Values of Debye temperature, longitudinal speed of sound, formation energy and Young's modulus in crystals of four elements

For 11 crystals of four elements I have put together the Debye temperature, longitudinal speed of sound, formation energy and Young's modulus below. None of these numbers are measured. They come from PET-MAD-S 1.6 calculations run in UPET.

```json
[
  {"crystal": "ZrNb3WC5 (R3m)", "elastic Debye temperature (K)": 619.10, "longitudinal speed of sound (km/s)": 7.415, "formation energy (eV/atom)": -0.5968, "Young's modulus (GPa)": 399.9},
  {"crystal": "Na2Bi2TeS3 (Cm)", "elastic Debye temperature (K)": 223.15, "longitudinal speed of sound (km/s)": 3.427, "formation energy (eV/atom)": -0.8205, "Young's modulus (GPa)": 54.5},
  {"crystal": "Sr2AuPd3Ge4 (C222)", "elastic Debye temperature (K)": 238.99, "longitudinal speed of sound (km/s)": 3.834, "formation energy (eV/atom)": -0.6793, "Young's modulus (GPa)": 81.5},
  {"crystal": "Zn8TeSe2S5 (Pm)", "elastic Debye temperature (K)": 309.35, "longitudinal speed of sound (km/s)": 4.808, "formation energy (eV/atom)": -0.8980, "Young's modulus (GPa)": 81.4},
  {"crystal": "Zr4Te3SeS4 (R3m)", "elastic Debye temperature (K)": 236.74, "longitudinal speed of sound (km/s)": 3.770, "formation energy (eV/atom)": -1.4978, "Young's modulus (GPa)": 56.0},
  {"crystal": "Ta2Nb2As3P (P1)", "elastic Debye temperature (K)": 400.49, "longitudinal speed of sound (km/s)": 5.443, "formation energy (eV/atom)": -0.7892, "Young's modulus (GPa)": 238.5},
  {"crystal": "ZrHf4CN4 (R3m)", "elastic Debye temperature (K)": 493.62, "longitudinal speed of sound (km/s)": 5.804, "formation energy (eV/atom)": -1.7976, "Young's modulus (GPa)": 350.8},
  {"crystal": "Cd3TeSeS (P3m1)", "elastic Debye temperature (K)": 183.63, "longitudinal speed of sound (km/s)": 3.523, "formation energy (eV/atom)": -0.6900, "Young's modulus (GPa)": 41.8},
  {"crystal": "Ta2WCN2 (P3m1)", "elastic Debye temperature (K)": 551.15, "longitudinal speed of sound (km/s)": 6.074, "formation energy (eV/atom)": -0.8728, "Young's modulus (GPa)": 497.4},
  {"crystal": "Cu4SiSn3P8 (C2)", "elastic Debye temperature (K)": 271.38, "longitudinal speed of sound (km/s)": 4.869, "formation energy (eV/atom)": -0.0545, "Young's modulus (GPa)": 60.6},
  {"crystal": "HfMoSiN (R3m)", "elastic Debye temperature (K)": 392.52, "longitudinal speed of sound (km/s)": 5.511, "formation energy (eV/atom)": -0.6038, "Young's modulus (GPa)": 201.2}
]
```

Cu4SiSn3P8 has the highest formation energy in the table, at -0.0545 eV/atom. The lowest formation energy belongs to ZrHf4CN4, at -1.7976 eV/atom. I could not find any clear connection between the longitudinal speed of sound and the formation energy in these crystals. Although Zn8TeSe2S5 and Cu4SiSn3P8 hardly differ in longitudinal speed of sound (4.808 km/s, 4.869 km/s), they differ clearly in formation energy (-0.8980 eV/atom, -0.0545 eV/atom). If you separate out the 3 crystals that contain zirconium, their mean formation energy is -1.2974 eV/atom, compared with -0.6760 eV/atom for the rest.